Crystals of space group Pm-3m: elastic constant C12, minimum optical phonon frequency and density

The table below lists the elastic constant C12, minimum optical phonon frequency and density of 19 crystals of space group Pm-3m. All values were calculated with MACE-MPA-0 in MACE.

```
crystal  C12 (GPa)  min. optical phonon at Γ (cm⁻¹)  density (g/cm³)
Ca3SbN        32.8                            112.9            3.685
LaSc3B        28.6                            −64.1            4.178
Sr3NiO4       39.8                           −230.1            5.042
Cr3AlN       141.9                             79.8            5.801
La3AlN        39.8                             44.3            5.869
Ti3InC        78.6                            104.6            5.943
La3YN         35.8                             59.5            6.037
MgNi3C        98.2                            119.2            6.372
La3InN        42.0                             43.4            6.764
ScSn3N4       71.8                           −173.8            6.785
VFe3N        130.3                             85.8            7.380
Ti3TaC4      124.5                            183.1            7.417
TiNb3N4      150.0                           −111.6            7.447
GaFe3C       132.2                            138.6            7.664
Lu3GaN4      102.1                           −147.4           10.726
Hf3CrN4      155.8                            102.4           11.983
ZrHf3N4      160.5                            100.0           12.018
Hf3WC4       150.1                            122.7           13.389
Ta4C         224.5                             74.2           15.267
```

The density and the elastic constant C12 tend to go together in this table: a higher density usually comes with a higher elastic constant C12. ScSn3N4 and Cr3AlN go against this trend. ScSn3N4 has the higher density of the two (6.785 g/cm³ against 5.801 g/cm³), yet its elastic constant C12 (71.8 GPa) is lower than that of Cr3AlN (141.9 GPa). Compare Cr3AlN and La3AlN. Their densities are almost equal, 5.801 g/cm³ and 5.869 g/cm³, while the elastic constant C12 is 141.9 GPa for Cr3AlN and 39.8 GPa for La3AlN. A word on the phonon frequencies listed here: by convention a negative value stands for an imaginary frequency, and any such value shows that the structure is unstable in this form.